Crystals of space group P2/m: degree of spin polarisation near the Fermi level, density of states near the Fermi level and net spin moment per atom

The table holds 7 crystals of space group P2/m. It lists their degree of spin polarisation near the Fermi level, density of states near the Fermi level and net spin moment per atom. VASP was used to compute these with revTPSS. The structures used here come from a relaxation with PBE.

```
crystal   degree of spin polarisation (%)  DOS within 0.2 eV of the Fermi level (states/eV per atom)  net moment per atom (μB)
Fe3Co2Pt                            50.72                                                      0.658                      2.02
FeCoNi                              61.10                                                      0.754                      1.69
Fe2NiPt3                            56.04                                                      0.889                      1.34
Co3Ni4Ag                            74.71                                                      1.206                      0.99
Co3Ni4Cu                            72.76                                                      1.176                      0.97
Co3Cu5                              52.79                                                      0.667                      0.63
CoCu2Ag                             57.33                                                      0.700                      0.45
```

- Crystals with a higher density of states near the Fermi level mostly have a higher degree of spin polarisation near the Fermi level as well. This is a tendency, not a strict rule.
- Fe2NiPt3 and FeCoNi go against this tendency. Fe2NiPt3 has the higher density of states near the Fermi level, 0.889 states/eV per atom against 0.754 states/eV per atom. Yet its degree of spin polarisation near the Fermi level is lower, 56.04 % against 61.10 %.
- 4 crystals contain nickel. Their mean degree of spin polarisation near the Fermi level is 66.15 %. The mean for the others is 53.61 %.